So what we're looking at is Debye temperature and elastic constant C11 for 14 crystals that contain silver, all calculated with PET-OMAD-S in UPET.

```
crystal     structure  elastic Debye temperature (K)  C11 (GPa)
LaAgPb2        P4/nmm                          155.0         79
AgPtBi2         P-3m1                          160.8        108
MgAg2SnSe4      I-42m                          184.1         59
K2InAgCl6       Fm-3m                          194.5         53
HfAgSn          P-62m                          195.2        130
GaAgSiSe4         I-4                          213.0         52
InCuAg2         P-6m2                          237.6        130
Zn2AlAgSe4      I-42m                          249.8         82
Ag6RhIr         P-6m2                          269.3        216
AlAgPtRu        F-43m                          287.7        233
SrAgP        P6_3/mmc                          309.8        141
TiAlAg2          P4mm                          317.9        173
SrAg2Si2       I4/mmm                          331.3        135
AlCuAg           P3m1                          355.3        174
```

For elastic constant C11, the two ends are AlAgPtRu at 233 GPa and GaAgSiSe4 at 52 GPa. If you sort by elastic constant C11, you'll see that the Debye temperature mostly goes up along with it, so a higher elastic constant C11 tends to come with a higher Debye temperature. Not every crystal fits, though. AgPtBi2 has an elastic constant C11 of 108 GPa against 52 GPa for GaAgSiSe4, but its Debye temperature, at 160.8 K, is lower than the 213.0 K of GaAgSiSe4. There is another exception in Ag6RhIr and SrAg2Si2. Of the two, Ag6RhIr has the higher elastic constant C11, 216 GPa against 135 GPa, yet its Debye temperature is lower than that of SrAg2Si2: 269.3 K compared with 331.3 K. So a word of caution: whether every crystal here can be made is not something these calculations show, and a few are known only on paper.